**Maximum atomic spin moments for a set of crystals of space group I4/m**

Here we list maximum atomic spin moments for 11 crystals of space group I4/m. The calculations used r2SCAN and were run in VASP. Before these calculations, all structures had been relaxed with PBE. Mean atomic mass comes from the chemical formula, not from the calculations.

| crystal | mean atomic mass (u) | max. spin moment of an atom (μB) |
|---|---|---|
| CrAu4 | 168 | 3.913 |
| NbRuPb2O6 | 70 | 0.827 |
| AlRuBi2O6 | 64 | 0.814 |
| Sr2RuPbO6 | 58 | 1.964 |
| CrNi4 | 57 | 2.379 |
| Sr2HfRuO6 | 55 | 1.453 |
| Sr2RuSnO6 | 49 | 1.532 |
| Sr2ZrRuO6 | 46 | 1.466 |
| Sr2TiRuO6 | 42 | 1.468 |
| Ca2NbRuO6 | 37 | 0.827 |
| VO2 | 28 | 1.108 |

The mean atomic mass does not follow the maximum atomic spin moment in any clear way in these data. The maximum atomic spin moment decreases step by step down the group: Sr2TiRuO6 1.468 μB, Sr2ZrRuO6 1.466 μB, Sr2HfRuO6 1.453 μB.

The maximum atomic spin moment is largest for CrAu4 and smallest for AlRuBi2O6. The values are 3.913 μB and 0.814 μB. Mean maximum atomic spin moment: 1.294 μB for the 8 crystals that contain ruthenium, 2.467 μB for the others.